You'll find 15 films that contain tungsten listed below together with their work function and density of states near the Fermi level, each calculated with r2SCAN+SOC using the unnamed code. The structures had already been relaxed with PBEsol before any of these calculations.

```
crystal,crystal structure,film,work function (eV),DOS within 0.2 eV of the Fermi level (states/eV per atom)
RuW(11-20),R-3m,4.1 Å,4.06,0.877
W3Si5Ge(010),Fmm2,20.5 Å,4.24,0.291
WMo(010),Cmmm,8.9 Å,4.79,0.739
W2C(001),Pbcn,10.4 Å,3.97,0.580
WSi2(110),I4/mmm,20.4 Å,4.19,0.266
TaWMo2(110),Heusler,6.7 Å,4.73,0.941
TaWSi4(010),Cmmm,11.9 Å,4.33,0.347
VW2Si6(010),C2/m,4.5 Å,4.50,0.593
TiW(100),Cmmm,4.7 Å,3.61,1.017
WSiC2(11-20),P6_3mc,7.7 Å,4.66,0.413
W2Si3Ge(010),Cmmm,4.0 Å,4.54,0.885
RuWO4(010),–,"14 Å, O at the surface",5.35,0.371
WMoSi4(110),Imma,7.8 Å,4.88,0.398
ZrWC2(11-20),P-6m2,9.3 Å,3.88,0.454
Ru2W2SeO7(010),–,"14 Å, Se at the surface",4.78,0.400
```

The density of states near the Fermi level is highest for TiW(100), at 1.017 states/eV per atom, and lowest for WSi2(110), at 0.266 states/eV per atom. As far as this table goes, knowing the work function of a crystal tells you little about its density of states near the Fermi level. With a work function of 4.79 eV, WMo(010) is very close to Ru2W2SeO7(010) at 4.78 eV. Their density of states near the Fermi level is another matter, at 0.739 states/eV per atom and 0.400 states/eV per atom respectively.